Using UPET with PET-MAD-S 1.6, we computed bulk modulus, minimum optical phonon frequency and elastic constant C33 for 11 crystals of three elements. The values follow.

```
crystal   structure  bulk modulus (GPa)  min. optical phonon at Γ (cm⁻¹)  C33 (GPa)
W3Mo2N5       P-6m2                 315                            49.10      590.6
Cd2NF          R-3m                  98                            60.26      123.6
Hf3Ge3N8         R3                 157                            65.09      295.9
Zn2HgS3        P3m1                  67                            17.63      134.1
KNaI2          R-3m                  15                            53.98       25.3
BaCa2F6       P-3m1                  74                            78.02      124.3
BaSrF4       P4/mmm                  66                           111.04      114.1
In2AsP         P3m1                  61                            40.62      119.8
Al2GaSb3       P3m1                  50                            43.09       97.5
MgCuSe2       P-6m2                  60                            59.69      129.4
HfZnP2          R3m                  70                            49.75      104.3
```

Where the elastic constant C33 is higher, the bulk modulus is usually higher too. Compared with HfZnP2, MgCuSe2 has a higher elastic constant C33 (129.4 GPa, 104.3 GPa) and still a lower bulk modulus (60 GPa, 70 GPa). Compared with Cd2NF, Zn2HgS3 too has a higher elastic constant C33 (134.1 GPa to 123.6 GPa) and yet a lower bulk modulus (67 GPa to 98 GPa). Of all entries, W3Mo2N5 has the highest elastic constant C33, at 590.6 GPa, and KNaI2 the lowest, at 25.3 GPa. For the 3 entries that contain nitrogen, the mean elastic constant C33 comes to 336.7 GPa, compared with 106.1 GPa for the rest.